The outward shift of the neighbours, defect formation energy, maximum shift of a host atom and maximum atomic spin moment of 7 point defects in crystals that contain germanium are shown below. They were computed with VASP at the PBEsol level.

| crystal | crystal structure | defect | mean outward shift of neighbours (Å) | defect formation energy (eV) | max. shift of a host atom (Å) | max. spin moment of an atom (μB) |
|---|---|---|---|---|---|---|
| Si5GeN8 | I-4 | Si vacancy (site 2 of 2), cell of 27 atoms | 0.18 | 10.48 | 0.23 | 0.426 |
| Ti2Pt2SiGe | R3m | Ti-on-Pt antisite (next to 3 Ge, 1 Si and 4 Ti), cell of 24 atoms | 0.00 | 4.67 | 0.04 | 1.162 |
| SiGe5N8 | I-4 | Ge vacancy (site 1 of 2), cell of 27 atoms | 0.03 | 8.32 | 0.14 | 0.476 |
| GeSn3O8 | Immm | Sn vacancy (site 1 of 2), cell of 23 atoms | 0.04 | 11.99 | 0.09 | 0.520 |
| Si2GeN4 | Cc | N vacancy (site 4 of 4), cell of 27 atoms | -0.04 | 5.25 | 0.17 | 0.193 |
| ZrHfGe2O8 | I-4 | Ge vacancy (site 2 of 2), cell of 23 atoms | 0.18 | 11.30 | 0.19 | 0.580 |
| Mg4SiGeO8 | P3m1 | Mg vacancy (site 2 of 2), cell of 27 atoms | 0.07 | 10.36 | 0.08 | 0.297 |

- Most crystals with a higher defect formation energy also show a larger outward shift of the neighbours.
- The Sn vacancy in GeSn3O8 and the Si vacancy in Si5GeN8 are an exception. The Sn vacancy in GeSn3O8 has the higher defect formation energy (11.99 eV against 10.48 eV). Yet its outward shift of the neighbours is smaller, at 0.04 Å against 0.18 Å.
- A similar defect formation energy does not mean a similar outward shift of the neighbours. The Si vacancy in Si5GeN8 and the Mg vacancy in Mg4SiGeO8 have a defect formation energy of 10.48 eV and 10.36 eV, but an outward shift of the neighbours of 0.18 Å and 0.07 Å.

The energies refer to neutral defects, with atoms exchanged with the pure elements.